Calculated minimum direct gaps for crystals of space group P3m1

Using ABINIT with G0W0@LDA, the minimum direct gaps of 15 crystals of space group P3m1 were calculated, and they are listed in the following table. Before these calculations, the structures were relaxed with a different method, LDA. The mean atomic mass is taken from the formula, so it is not an output of the calculations.

| crystal | mean atomic mass (u) | minimum direct gap (eV) |
|---|---|---|
| Cd3Te2Se | 112 | 0.953 |
| Zn2CdTe3 | 104 | 1.661 |
| Al2InSb3 | 89 | 1.181 |
| Zn3Te2Se | 88 | 1.382 |
| GaAlSb2 | 85 | 0.693 |
| Zn2TeSe | 84 | 1.303 |
| In3AsP2 | 80 | 0.694 |
| Zn2CdSe3 | 80 | 1.544 |
| Al2InAs3 | 66 | 1.382 |
| Ga2AsP | 61 | 1.403 |
| Al2InP3 | 44 | 2.698 |
| AlGa2P3 | 43 | 2.896 |
| Al2AsP | 40 | 2.536 |
| Al3AsP2 | 36 | 2.982 |
| YScAlN3 | 34 | 2.373 |

Crystals with a higher mean atomic mass mostly have a smaller minimum direct gap. An exception is Zn2CdTe3, whose mean atomic mass of 104 u is higher than that of In3AsP2 (80 u), while its minimum direct gap, 1.661 eV, is larger than that of In3AsP2, 0.694 eV.